UPET calculations with PET-MAD-S 1.6 provided the elastic constant C12, elastic constant C33, lattice parameter a and Young's modulus of the 10 crystals of space group P4mm that contain germanium in the table.

```
crystal	C12 (GPa)	C33 (GPa)	a (Å)	Young's modulus (GPa)
Zr2Ge2PI	52.2	29	3.661	88.52
LaYPt4Ge4	79.3	172	4.355	74.64
YPd3Ge	68.5	182	4.076	102.16
Zr2Ge2PCl	76.9	205	3.683	167.01
Ta2Si3Ge	104.0	350	3.281	302.34
TiWGe2	81.6	354	3.404	222.30
TaWSi2Ge2	100.5	401	3.280	334.83
WMoSi2Ge2	103.8	411	3.261	364.49
Nb2Mo2Si7Ge	95.3	426	3.249	365.88
Ta2Mo2Si7Ge	116.4	430	3.237	360.36
```

Crystals with a higher elastic constant C12 generally have a higher elastic constant C33 as well. Although Ta2Si3Ge has a higher elastic constant C12 than Nb2Mo2Si7Ge (104.0 GPa and 95.3 GPa), its elastic constant C33 of 350 GPa is lower than the 426 GPa of Nb2Mo2Si7Ge. The 5 crystals in the table that contain silicon differ in mean elastic constant C12 from the others: 104.0 GPa compared with 71.7 GPa.